**Computed band gap, electron affinity and ionisation energy of films with (11-20) faces that contain oxygen**

The table lists band gap, electron affinity and ionisation energy for 7 films with (11-20) faces that contain oxygen. We compute every value with PBE, running VASP. The geometry comes from another method: we relax each crystal structure with PBEsol before computing anything else.

| crystal | crystal structure | film | band gap (eV) | electron affinity (eV) | ionisation energy (eV) |
|---|---|---|---|---|---|
| CdSnO3(11-20) | R-3 | 8.2 Å | 1.25 | 5.58 | 6.834 |
| Sc2TeSeO(11-20) | R3m | 3.7 Å | 1.44 | 4.14 | 5.573 |
| Mg2ZnCdO4(11-20) | P3m1 | 8.3 Å | 1.64 | 3.97 | 5.613 |
| LaCuO2(11-20) | R-3m | 5.7 Å | 1.74 | 1.51 | 3.251 |
| La2O3(11-20) | P-3m1 | 5.9 Å | 2.34 | 1.32 | 3.664 |
| MgTiO3(11-20) | R-3 | 10.1 Å | 2.95 | 3.89 | 6.841 |
| Sc2O3(11-20) | R3m | 10.2 Å | 3.73 | 1.51 | 5.249 |

- The table shows a clear tendency. Crystals whose band gap is larger mostly have an electron affinity that is smaller.
- One exception shows up with MgTiO3(11-20) and LaCuO2(11-20): MgTiO3(11-20) has the larger band gap (2.95 eV against 1.74 eV), and still its electron affinity is larger, 3.89 eV against 1.51 eV.
- Of all these crystals, CdSnO3(11-20) shows the smallest band gap at 1.25 eV, while Sc2O3(11-20) reaches 3.73 eV, the largest band gap here.